The surface energy, work function, density of states near the Fermi level and mean nearest-neighbour distance shown below were computed for 20 films with (010) faces that contain molybdenum using PBEsol in the unnamed plane-wave code.

```
crystal          crystal structure    film  surface energy (J/m²)  work function (eV)  DOS within 0.2 eV of the Fermi level (states/eV per atom)  mean nearest-neighbour distance (Å)
Ta2WMoN4(010)                   Cm   4.6 Å                    1.5                3.56                                                       0.37                               1.9860
Ta2Mo2AsP3(010)                 Cm   6.6 Å                    2.6                4.69                                                       0.57                               2.4315
AgMo(010)                   P2_1/m   8.2 Å                    2.0                4.55                                                       0.60                               2.5055
TaMo3N4(010)                  C2/m   4.3 Å                    2.8                4.03                                                       0.62                               2.0786
TaWMoP3(010)                  Amm2   9.7 Å                    2.7                4.51                                                       0.66                               2.4359
WMoSi3Ge(010)                 Amm2   4.6 Å                    2.3                4.49                                                       0.67                               2.5281
MoAs2(010)                    C2/m   6.6 Å                    1.6                4.63                                                       0.68                               2.5325
TaV2MoC4(010)                 C2/m   4.5 Å                    3.4                4.40                                                       0.69                               2.0465
W2MoSi5Ge(010)                  Cm   6.8 Å                    2.4                4.38                                                       0.70                               2.5417
W3Mo(010)                     Cmmm   8.9 Å                    3.4                4.84                                                       0.70                               2.6635
TaW3Mo(010)                   Fmm2   9.0 Å                    3.3                4.82                                                       0.72                               2.6922
Nb2Mo3(010)                   C2/m  13.5 Å                    2.9                4.53                                                       0.75                               2.6854
WMo(010)                      Cmmm   8.9 Å                    3.4                4.83                                                       0.84                               2.6531
W4Mo(010)                     Fmmm   6.7 Å                    3.6                4.94                                                       0.92                               2.6641
W3Mo2(010)                    Fmmm   4.5 Å                    3.2                4.64                                                       0.92                               2.5699
TiNi2Pt2Mo(010)                 Cm   5.5 Å                    2.5                4.49                                                       0.95                               2.4565
TaWMo3(010)                     Cm   6.7 Å                    3.3                4.80                                                       0.97                               2.6656
WMo2(010)                     C2/m   6.6 Å                    3.4                4.84                                                       0.99                               2.6519
Ta3WMo2(010)                  Amm2   8.0 Å                    3.6                4.03                                                       1.03                               2.5881
TiCoMo(010)                   Ima2   8.8 Å                    2.9                3.76                                                       1.21                               2.4339
```

Crystals with a larger mean nearest-neighbour distance tend to have a larger work function as well. Among the departures from this tendency is Ta3WMo2(010). Its mean nearest-neighbour distance of 2.5881 Å exceeds the 2.4315 Å of Ta2Mo2AsP3(010), whereas its work function (4.03 eV) is smaller than the 4.69 eV found for Ta2Mo2AsP3(010). The comparison of Nb2Mo3(010) with WMo2(010) gives a further case of this kind. With a mean nearest-neighbour distance of 2.6854 Å, Nb2Mo3(010) lies above WMo2(010) at 2.6519 Å, and still its work function (4.53 eV) is smaller than that of WMo2(010) (4.84 eV).